# A table of electron affinity, mean nearest-neighbour distance, ionisation energy and band gap for films that contain oxygen

In this example, the unnamed code and r2SCAN were used to calculate the electron affinity, mean nearest-neighbour distance, ionisation energy and band gap for 12 films that contain oxygen, and the results are collected in the table below.

| crystal | crystal structure | film | electron affinity (eV) | mean nearest-neighbour distance (Å) | ionisation energy (eV) | band gap (eV) |
|---|---|---|---|---|---|---|
| MgVO3(010) | Cmcm | 15.2 Å | 3.8 | 1.8181 | 5.22 | 1.46 |
| MgCd2O3(11-20) | P3m1 | 3.5 Å | 3.6 | 1.9603 | 5.71 | 2.14 |
| HfO2(100) | P4_2/nmc | 10.8 Å | 1.7 | 2.0257 | 6.05 | 4.37 |
| Na3BiO4(100) | I-42m | 13.1 Å | 4.9 | 2.0899 | 6.09 | 1.17 |
| Y2Si2O7(110) | C2/m | 10.8 Å | 1.7 | 1.7330 | 6.52 | 4.86 |
| ZrTiO4(100) | Pmma | 3.9 Å | 4.1 | 1.8949 | 7.40 | 3.28 |
| Zr5Ti5S2O18(100) | – | 10 Å, S at the surface | 4.8 | 1.9592 | 7.49 | 2.73 |
| ZrHfO4(100) | P2_1 | 10.2 Å | 3.5 | 2.0363 | 7.54 | 4.04 |
| GeSnO4(001) | P2_1/c | 5.1 Å | 6.0 | 1.8537 | 7.63 | 1.61 |
| CdSO4(100) | Pmn2_1 | 9.8 Å | 4.3 | 1.6030 | 7.93 | 3.58 |
| SiO2(110) | rutile | 12.0 Å | 3.5 | 1.7228 | 8.33 | 4.87 |
| Sc2O3(0001) | R-3c | 7.2 Å | 3.3 | 2.0258 | 8.72 | 5.41 |

The largest band gap belongs to Sc2O3(0001), at 5.41 eV. At the other end sits Na3BiO4(100), whose band gap of 1.17 eV is the smallest in the table. One trend stands out: when the band gap is larger, the electron affinity is in most cases smaller. Looking closely, Zr5Ti5S2O18(100) and MgVO3(010) do not fit the pattern. The band gap is 2.73 eV for Zr5Ti5S2O18(100) and 1.46 eV for MgVO3(010), while the electron affinity is 4.8 eV for Zr5Ti5S2O18(100) and 3.8 eV for MgVO3(010), so the electron affinity of Zr5Ti5S2O18(100) is larger. Look at Y2Si2O7(110) next to SiO2(110). Both have about the same band gap (4.86 eV against 4.87 eV), but the electron affinity is 1.7 eV for Y2Si2O7(110) and 3.5 eV for SiO2(110).